# Computed surface energy, band gap and mean nearest-neighbour distance of films that contain zinc

This table holds surface energy, band gap and mean nearest-neighbour distance of 9 films that contain zinc. None of it is measured. I calculated everything with HSE06 in the unnamed plane-wave code.

<table>
<tr><th>crystal</th><th>crystal structure</th><th>film</th><th>surface energy (J/m²)</th><th>band gap (eV)</th><th>mean nearest-neighbour distance (Å)</th></tr>
<tr><td>Ba3ZnN2O(110)</td><td>P4/mmm</td><td>5.7 Å</td><td>0.29</td><td>1.33</td><td>2.232</td></tr>
<tr><td>ZnTe(11-20)</td><td>P6_422</td><td>7.1 Å</td><td>0.31</td><td>1.33</td><td>2.611</td></tr>
<tr><td>ZnBeTe2(110)</td><td>I-42d</td><td>10.3 Å</td><td>0.35</td><td>2.55</td><td>2.462</td></tr>
<tr><td>Mg2Zn2HgSe5(100)</td><td>I-4m2</td><td>6.2 Å</td><td>0.39</td><td>2.27</td><td>2.487</td></tr>
<tr><td>ZnInAsSe(11-20)</td><td>R3m</td><td>8.3 Å</td><td>0.41</td><td>2.02</td><td>2.488</td></tr>
<tr><td>ZnMoO4(110)</td><td>P2/c</td><td>10.8 Å</td><td>0.43</td><td>3.95</td><td>1.809</td></tr>
<tr><td>ZnP2(100)</td><td>Pna2_1</td><td>13.8 Å</td><td>0.53</td><td>2.17</td><td>2.234</td></tr>
<tr><td>TiZnO3(10-11)</td><td>R-3</td><td>8.4 Å</td><td>1.11</td><td>4.58</td><td>1.849</td></tr>
<tr><td>SrZnO2(010)</td><td>Pnma</td><td>8.3 Å</td><td>1.41</td><td>2.95</td><td>2.024</td></tr>
</table>

Where the mean nearest-neighbour distance is larger, the band gap is mostly smaller. Compare Mg2Zn2HgSe5(100) and Ba3ZnN2O(110). The mean nearest-neighbour distance of Mg2Zn2HgSe5(100) is larger (2.487 Å against 2.232 Å), but its band gap, 2.27 eV, is larger than that of Ba3ZnN2O(110), 1.33 eV. The 4 crystals that contain oxygen have a mean band gap of 3.20 eV. The others average 2.07 eV.